Films with (010) faces that contain oxygen: work function, density of states near the Fermi level and surface energy

This entry gives work function, density of states near the Fermi level and surface energy for 13 films with (010) faces that contain oxygen. The values come from PBEsol calculations in VASP.

| crystal | crystal structure | film | work function (eV) | DOS within 0.2 eV of the Fermi level (states/eV per atom) | surface energy (J/m²) |
|---|---|---|---|---|---|
| RuGeO4(010) | Cmmm | 6.3 Å | 6.11 | 0.57 | 1.22 |
| VRuO4(010) | P2_1/c | 4.8 Å | 5.56 | 0.71 | 1.08 |
| HfWO4(010) | Pmmm | 10.3 Å | 5.48 | 0.35 | 1.22 |
| RuWO5(010) | Amm2 | 7.8 Å | 5.31 | 0.21 | 0.78 |
| TaVO4(010) | Cmmm | 10.0 Å | 4.77 | 0.54 | 0.62 |
| HfTiW2O8(010) | Cmmm | 10.3 Å | 4.67 | 0.54 | 1.12 |
| TaAsO(010) | P2_1/c | 8.4 Å | 4.39 | 0.35 | 1.04 |
| TiNbO4(010) | Cmmm | 6.8 Å | 4.19 | 0.68 | 0.63 |
| TiTaO4(010) | Cmmm | 6.7 Å | 4.02 | 0.38 | 0.57 |
| TiTa2NbO8(010) | Imm2 | 10.3 Å | 3.83 | 0.47 | 0.82 |
| NaCoO2(010) | Pmmn | 6.5 Å | 3.79 | 0.65 | 0.44 |
| Ba2CuO3(010) | Immm | 4.1 Å | 2.98 | 0.77 | 0.71 |
| TiO(010) | C2/m | 4.1 Å | 2.76 | 0.51 | 1.25 |

The highest density of states near the Fermi level is that of Ba2CuO3(010), at 0.77 states/eV per atom. The lowest density of states near the Fermi level is that of RuWO5(010), at 0.21 states/eV per atom. The surface energy does not follow the density of states near the Fermi level in any clear way in these data.